### Table of maximum atomic spin moment, change in volume per atom and density of states near the Fermi level for point defects in crystals that contain cobalt

The following table gives maximum atomic spin moment, change in volume per atom and density of states near the Fermi level for 12 point defects in crystals that contain cobalt. The values were obtained with PBEsol, as implemented in VASP.

```
crystal     crystal structure                      defect  max. spin moment of an atom (μB)  change in volume (%)  DOS within 0.4 eV of the Fermi level (states/eV per atom)
CoS                 NiAs type  Bi-doped, cell of 36 atoms                              0.26                  6.18                                                        0.9
CaCo2As2               I4/mmm  Cu-doped, cell of 25 atoms                              0.61                  0.78                                                        0.7
Ti5In2CoN2             I4/mmm                      20% Zr                              0.65                  4.47                                                        0.9
TaCo2                P6_3/mmc                    4.17% Fe                              1.21                  0.11                                                        1.4
CoPt                   P4/mmm                    12.5% Ir                              1.81                 -0.36                                                        1.3
CoNiPt                   P3m1                      25% Cu                              1.81                  0.56                                                        1.1
Co5PdPt4               P4/mmm                    12.5% Au                              1.85                  0.72                                                        1.2
Co3Si                P6_3/mmc  Mn-doped, cell of 24 atoms                              2.05                  0.70                                                        1.3
FeCo                     R-3m  Cu-doped, cell of 32 atoms                              2.41                 -0.09                                                        1.2
Fe3CoNi2                 P3m1                    8.33% Pt                              2.65                  1.57                                                        1.0
Fe2Co3Ni3                P4mm                    8.33% Pt                              2.68                  1.71                                                        0.9
MnFeCo3Ni3              P-4m2                    8.33% Cu                              2.84                  0.48                                                        1.2
```

The largest change in volume per atom belongs to Bi-doped CoS (6.18 %). The smallest belongs to CoPt with 12.5% Ir (-0.36 %). Crystals with a higher density of states near the Fermi level mostly have a smaller change in volume per atom. Mn-doped Co3Si and Cu-doped FeCo run against this tendency. The density of states near the Fermi level is 1.3 states/eV per atom for Mn-doped Co3Si and 1.2 states/eV per atom for Cu-doped FeCo, but the change in volume per atom of Mn-doped Co3Si, 0.70 %, is larger than that of Cu-doped FeCo, -0.09 %.